# Transverse speed of sound, basal-plane thermal expansion coefficient at 300 K and entropy at 298 K across crystals that contain oxygen

This table holds transverse speed of sound, basal-plane thermal expansion coefficient at 300 K and entropy at 298 K for 6 crystals that contain oxygen. The values come from PBEsol calculations in Quantum ESPRESSO 7.5.

```
crystal            transverse speed of sound (km/s)  basal-plane thermal expansion coefficient at 300 K (×10⁻⁶/K)  entropy at 298 K (J/(K·mol of atoms))
YScP2O8 (I-4m2)                                4.20                                                          5.10                                  15.10
Zr2CO (R-3m)                                   4.16                                                          7.00                                  19.90
LiCoO2 (R-3m)                                  4.22                                                          7.88                                  13.17
AlCuO2 (R-3m)                                  4.03                                                          9.18                                  16.23
GaCuO2 (P6_3/mmc)                              3.15                                                          9.26                                  20.99
LiNbO3 (R-3)                                   2.98                                                         13.52                                  18.63
```

Crystals with a higher transverse speed of sound mostly have a smaller basal-plane thermal expansion coefficient at 300 K. Compare LiCoO2 and YScP2O8: the transverse speed of sound is 4.22 km/s against 4.20 km/s, the basal-plane thermal expansion coefficient at 300 K 7.88 ×10⁻⁶/K against 5.10 ×10⁻⁶/K, so LiCoO2 combines a higher transverse speed of sound with a basal-plane thermal expansion coefficient at 300 K that is larger. The highest transverse speed of sound belongs to LiCoO2, the lowest to LiNbO3.